### Calculated band gaps of crystals that contain phosphorus

We calculated the band gaps of 9 crystals that contain phosphorus with WC, using SIESTA 5.4.2, and collected the results in this table. The crystal structures were relaxed with PBEsol before these calculations. The mean atomic mass isn't a calculated result. It follows directly from the formula.

```
crystal,structure,band gap (eV),mean atomic mass (u)
SiP2O7,P6_3/m,6.1,20.20
Mn2P2O7,C2/m,1.9,25.80
VMn2PO7,Cm,0.5,27.62
Al5As3P2,I-4m2,1.3,42.16
Mn2AsP,Pmc2_1,0.0,53.94
AlIn5P6,P-4m2,1.0,65.58
Mn3Ru3AsP2,P-6,0.0,67.21
Ba2AsPBr2,P1,0.0,90.06
In5SbAs2P2,Imm2,0.0,90.77
```

On average, the band gap is 2.8 eV for the 3 crystals that contain oxygen and 0.4 eV for the rest. On the whole, a higher mean atomic mass goes along with a smaller band gap in this table. Not every pair fits. The mean atomic mass of Al5As3P2 is higher than that of VMn2PO7 (42.16 u against 27.62 u), and still the band gap of Al5As3P2 is larger (1.3 eV against 0.5 eV).